The following table gives the minimum optical phonon frequency, maximum zone-centre phonon frequency without LO shift, volume per atom and formation energy of 10 crystals that contain barium. Every value in it was calculated with MACE-MPA-0 in MACE.

\begin{tabular}{lrrrr}
\hline
crystal & min. optical phonon at Γ (cm⁻¹) & max. phonon at Γ, no LO shift (cm⁻¹) & volume per atom (Å³) & formation energy (eV/atom) \\
\hline
Ba2ScTaO6 (Amm2) & 84.5 & 735.1 & 14.571 & -3.276 \\
BaFe2BiP (I4mm) & 78.7 & 371.1 & 21.327 & -0.363 \\
Ba2MnSiS6 (P-3m1) & 38.5 & 358.1 & 22.604 & -1.170 \\
Ba8Pb2AsP (Amm2) & -35.2 & 131.4 & 42.239 & -0.582 \\
BaSn2PbO6 (Pm) & -42.5 & 682.0 & 14.486 & -1.924 \\
BaCaNb2O6 (Imm2) & -55.2 & 625.0 & 13.538 & -2.867 \\
BaNiCuSb2 (I-4m2) & -57.5 & 168.4 & 23.832 & -0.469 \\
BaZr2PbO6 (I-42m) & -67.9 & 742.7 & 15.004 & -2.978 \\
BaCa2Ru3O9 (P4/mmm) & -103.7 & 703.2 & 12.582 & -1.823 \\
BaSc2HfO6 (P4/mmm) & -251.9 & 848.3 & 13.308 & -3.012 \\
\hline
\end{tabular}

Where the maximum zone-centre phonon frequency without LO shift is higher, the formation energy is mostly lower. Compare BaFe2BiP and Ba8Pb2AsP. The maximum zone-centre phonon frequency without LO shift is 371.1 cm⁻¹ for BaFe2BiP and 131.4 cm⁻¹ for Ba8Pb2AsP, the formation energy -0.363 eV/atom and -0.582 eV/atom. Here the crystal with the higher maximum zone-centre phonon frequency without LO shift has the higher formation energy, contrary to the trend. Here is another case that does not fit. Compared with BaCaNb2O6, BaCa2Ru3O9 has the higher maximum zone-centre phonon frequency without LO shift, 703.2 cm⁻¹ against 625.0 cm⁻¹, and still its formation energy is higher: -1.823 eV/atom as opposed to -2.867 eV/atom. The mean formation energy is -2.647 eV/atom for the 6 crystals that contain oxygen and -0.646 eV/atom for all others. Of the crystals in the table, BaFe2BiP has the highest formation energy (-0.363 eV/atom) and Ba2ScTaO6 the lowest (-3.276 eV/atom).

In this table I list imaginary phonon frequencies as negative numbers. A negative entry therefore tells us that the structure is not stable in this form. These calculations do not tell me whether all of these crystals can be made, and some of them exist only on paper.